The table below lists the volume per atom, formation energy and density of 13 crystals that contain mercury. All values were calculated with PBEsol in VASP.

| crystal | volume per atom (Å³) | formation energy (eV/atom) | density (g/cm³) |
|---|---|---|---|
| ZnHg3TeSe2S (Amm2) | 27.714 | -0.23 | 7.4 |
| HgPb4Te5 (C2/m) | 32.169 | -0.29 | 8.6 |
| MgHgTe2 (R3m) | 33.984 | -0.47 | 5.9 |
| HgZnTe2 (R-3m) | 24.891 | -0.11 | 8.7 |
| Ba2CoHgO4 (P4/mmm) | 17.468 | -1.71 | 7.1 |
| Zn4HgSe2S3 (R3m) | 21.677 | -0.61 | 5.5 |
| Hg2SiH2O5 (Imm2) | 14.502 | -1.24 | 5.9 |
| MgZnHgSe3 (P3m1) | 20.640 | -0.54 | 7.1 |
| Zn4Hg2TeSe5 (P3m1) | 25.358 | -0.43 | 6.5 |
| CoHg5O6 (P3m1) | 15.944 | -0.27 | 10.0 |
| Cd5HgTe3Se3 (Cm) | 31.286 | -0.40 | 6.1 |
| Cd3Hg4Se3S4 (R3m) | 26.665 | -0.35 | 6.7 |
| Cd2Hg3Te2Se3 (R3m) | 30.953 | -0.28 | 7.1 |

Crystals with a higher density generally also had a higher formation energy. This did not hold for Ba2CoHgO4 and MgHgTe2. The density of Ba2CoHgO4, 7.1 g/cm³, exceeded that of MgHgTe2, 5.9 g/cm³, but the formation energy of Ba2CoHgO4 was lower, at -1.71 eV/atom against -0.47 eV/atom.